For this comparison I took 8 crystals that contain zirconium and calculated their minimum optical phonon frequency, volume per atom and minimum direct gap with r2SCAN, using the unnamed code.

| crystal | structure | min. optical phonon at Γ (cm⁻¹) | volume per atom (Å³) | minimum direct gap (eV) |
|---|---|---|---|---|
| Mg2ZrHfO6 | P4/mmm | −263.7 | 13.5 | 1.803 |
| Zr2N2O | P2_1/m | 38.6 | 12.8 | 1.921 |
| Zr2HfTiO8 | Immm | 61.1 | 12.2 | 3.048 |
| ZrTiO4 | Pc | 139.2 | 11.0 | 3.380 |
| Sr2ZrTiO6 | Amm2 | 77.1 | 13.3 | 3.621 |
| CsLaZr2O6 | Amm2 | −32.4 | 14.7 | 3.813 |
| ZrHfSi2O8 | C222 | 97.0 | 11.3 | 4.110 |
| ZrO2 | P4_2/nmc | 102.9 | 11.3 | 4.710 |

The highest minimum optical phonon frequency in the table belongs to ZrTiO4, at 139.2 cm⁻¹, and the lowest to Mg2ZrHfO6, at −263.7 cm⁻¹. Crystals with a higher minimum optical phonon frequency mostly turn out to have a smaller volume per atom. Sr2ZrTiO6 and Zr2N2O break the pattern. With 77.1 cm⁻¹, Sr2ZrTiO6 has the higher minimum optical phonon frequency (against 38.6 cm⁻¹ for Zr2N2O), while its volume per atom of 13.3 Å³ is larger than the 12.8 Å³ of Zr2N2O.

The negative numbers among these phonon frequencies stand for imaginary ones. Their presence means this form of the structure is not stable.